We calculated the density, band gap and volume per atom of 17 crystals of space group Pm that contain selenium with r2SCAN. The runs were done in the unnamed code. The table below collects the results.

```
crystal	density (g/cm³)	band gap (eV)	volume per atom (Å³)
TaNbW2Se8	8.366	0.00	21.1
Fe2TeSe3	7.457	0.49	17.7
SnPb3Te2Se2	7.353	0.65	32.6
Zn2Hg2TeSe3	6.790	0.00	27.4
BaCdSeO	5.937	0.74	24.1
Ba4ZnCd3Se4O4	5.747	0.98	24.1
Ba2ZnCdSe2O2	5.655	0.85	23.6
Sb4Te4SeS	5.638	0.55	32.6
Li2YSbTe3Se	5.127	1.13	27.8
MgZn3Se4	4.712	2.11	23.6
Mg2ZnCdSe4	4.329	2.15	26.0
Ga4SeS3	3.974	2.06	23.7
Mg4Te3Se	3.651	2.71	31.8
Cu2SeC2SN2	3.309	2.29	18.2
Al4SeS3	2.444	2.03	24.0
KNaH2SeS	2.156	3.20	22.5
Li2SeC2SN2	1.682	4.50	21.8
```

Averaged over the 6 crystals that contain tellurium, the volume per atom is 28.3 Å³. The other crystals give a mean of 23.0 Å³. The table gives no clear link between the volume per atom and the band gap.